### Table of formation energy and maximum zone-centre phonon frequency without LO shift for crystals that contain zirconium

The table lists the formation energy and maximum zone-centre phonon frequency without LO shift of 11 crystals that contain zirconium, calculated with SevenNet-0 in SevenNet 0.13.0.

```
crystal      structure  formation energy (eV/atom)  max. phonon at Γ, no LO shift (cm⁻¹)
Ca2ZrTaO6       P4/mmm                      −2.930                                   688
ZrTiNbO6          P3m1                      −2.835                                   466
SrZrS2F2          P4mm                      −2.485                                   408
Zr3HfN4         P4/mmm                      −1.728                                   447
ZrHfCN          P4/mmm                      −1.393                                   507
Zr4Hf2C3N3        C2/m                      −1.378                                   582
ZrNbMo2N4       P4/mmm                      −0.716                                   426
Zr3Ni2PdSi3       P3m1                      −0.520                                   359
ZrTiNi2        Heusler                      −0.338                                   188
Zr6ZnCo           Pm-3                      −0.023                                   184
ZrNb7             P2/m                       0.050                                   149
```

ZrNb7 has the highest formation energy in the table (0.050 eV/atom). The lowest formation energy is found for Ca2ZrTaO6 (−2.930 eV/atom). As a rule, a higher formation energy goes with a lower maximum zone-centre phonon frequency without LO shift, though not in every case. Zr4Hf2C3N3 and SrZrS2F2 run against this tendency. Although the formation energy of Zr4Hf2C3N3 is higher, −1.378 eV/atom as against −2.485 eV/atom, its maximum zone-centre phonon frequency without LO shift (582 cm⁻¹) is higher than that of SrZrS2F2 (408 cm⁻¹).